Results for the distance to the site's neighbours and maximum gap near the Fermi level of point defects in crystals that contain tellurium

For 11 point defects in crystals that contain tellurium, the distance to the site's neighbours and maximum gap near the Fermi level were computed at the PBE+D3(BJ) level with the unnamed plane-wave code. The values are given in the table.

| crystal | crystal structure | defect | mean distance to neighbours (Å) | max. gap near the Fermi level (eV) |
|---|---|---|---|---|
| Bi2Sb2Te5S | Pm | Cl-doped, cell of 40 atoms | 2.99 | 0.3 |
| Sb2Te3 | R-3m | Mg-doped, cell of 35 atoms | 2.97 | 0.3 |
| GaInTeSe | Cm | Br-doped, cell of 32 atoms | 2.79 | 0.3 |
| WTeS | R3m | Cl-doped, cell of 36 atoms | 2.51 | 0.5 |
| ScSbTeSe2 | R3m | S-doped, cell of 35 atoms | 2.49 | 0.6 |
| BiSbTeSe2 | R3m | As-doped, cell of 35 atoms | 2.74 | 0.2 |
| W2TeSe3 | P3m1 | As-doped, cell of 24 atoms | 2.56 | 0.7 |
| WTeSe | P6_3mc | V-doped, −1.5% biaxial strain in the (0001) plane, cell of 24 atoms | 2.57 | 0.5 |
| Bi2Te3 | R-3m | P-doped, cell of 35 atoms | 2.74 | 0.3 |
| Mo2TeSe3 | P3m1 | Sb-doped, −1.5% biaxial strain in the (0001) plane, cell of 24 atoms | 2.74 | 0.2 |
| BiSb3Te3S3 | R3m | Ge-doped, cell of 30 atoms | 2.64 | 0.6 |

The data showed a general tendency for the distance to the site's neighbours to be smaller where the maximum gap near the Fermi level was larger. The comparison of Cl-doped Bi2Sb2Te5S with As-doped BiSbTeSe2 ran counter to this: a maximum gap near the Fermi level of 0.3 eV against 0.2 eV came with a distance to the site's neighbours of 2.99 Å against 2.74 Å, so the distance to the site's neighbours of Cl-doped Bi2Sb2Te5S was larger. The trend was likewise not followed by Mg-doped Sb2Te3 relative to Sb-doped Mo2TeSe3. The maximum gap near the Fermi level was 0.3 eV for Mg-doped Sb2Te3 and 0.2 eV for Sb-doped Mo2TeSe3, while the distance to the site's neighbours was 2.97 Å for Mg-doped Sb2Te3 and 2.74 Å for Sb-doped Mo2TeSe3, so a larger maximum gap near the Fermi level was paired with a distance to the site's neighbours that was larger. Grouping the crystals showed a mean distance to the site's neighbours of 2.55 Å for the 3 that contain tungsten, against 2.76 Å for all others. The largest distance to the site's neighbours in the table was found for Cl-doped Bi2Sb2Te5S, at 2.99 Å, and the smallest for S-doped ScSbTeSe2, at 2.49 Å.